## Crystals of two elements, elastic constant C13, Poisson's ratio and elastic constant C44

The table lists elastic constant C13, Poisson's ratio and elastic constant C44 for 13 crystals of two elements, calculated with SevenNet-l3i5 in SevenNet 0.13.0.

```
crystal,structure,C13 (GPa),Poisson's ratio,C44 (GPa)
CoCu,WC type,116.94,0.3474,53.61
ZrH2,I4/mmm,122.63,0.4391,23.27
Sn9C,I-4,39.89,0.4020,10.93
MgO,P6_3mc,71.02,0.3209,43.30
CrNi4,I4/m,190.28,0.3331,117.48
In2Ni,I4/mcm,61.09,0.3723,18.07
LiPd,WC type,37.76,0.3446,18.46
WN,wurtzite,209.50,0.3841,34.48
Ti5Se4,I4/m,55.47,0.3160,48.40
Ta2C,CdI2 type,198.64,0.3348,91.04
V2C,CdI2 type,157.06,0.3383,66.53
MnB2,P6/mmm,166.79,0.3719,45.71
CdO,P6_3mc,79.26,0.4062,17.80
```

ZrH2 has the highest Poisson's ratio in the table (0.4391), Ti5Se4 the lowest (0.3160). The table shows a tendency toward a lower elastic constant C44 in crystals with a higher Poisson's ratio. The tendency does not hold for CoCu and MgO. Although the Poisson's ratio of CoCu (0.3474) is higher than that of MgO (0.3209), its elastic constant C44 (53.61 GPa) is higher than that of MgO (43.30 GPa).